**Results: density, formation energy and volume per atom of crystals that contain copper**

This page collects the density, formation energy and volume per atom of 7 crystals that contain copper, as calculated with PBEsol in VASP.

| crystal | structure | density (g/cm³) | formation energy (eV/atom) | volume per atom (Å³) |
|---|---|---|---|---|
| CuHg3 | Fm-3m | 14.31 | 0.22 | 19.300 |
| Cu5Ag4Sn2Sb | Cm | 9.60 | 0.07 | 15.974 |
| Al2Cu9Ru | P-3m1 | 8.37 | −0.01 | 12.015 |
| La4CuPtO8 | Cmmm | 7.80 | −2.69 | 14.329 |
| LuCuPI | P3m1 | 6.58 | −0.63 | 25.015 |
| Cu2O | Pn-3m | 6.27 | −0.41 | 12.633 |
| ZnCu2PbS4 | Ama2 | 5.49 | −0.34 | 19.958 |

Of all the entries, LuCuPI comes out with the largest volume per atom (25.015 Å³) and Al2Cu9Ru with the smallest volume per atom (12.015 Å³). There is no clear trend linking the density to the volume per atom in this set. Density is the mean atomic mass divided by the volume per atom. With the mass in u and the volume in Å³, multiplying by 1.6605 gives g/cm³.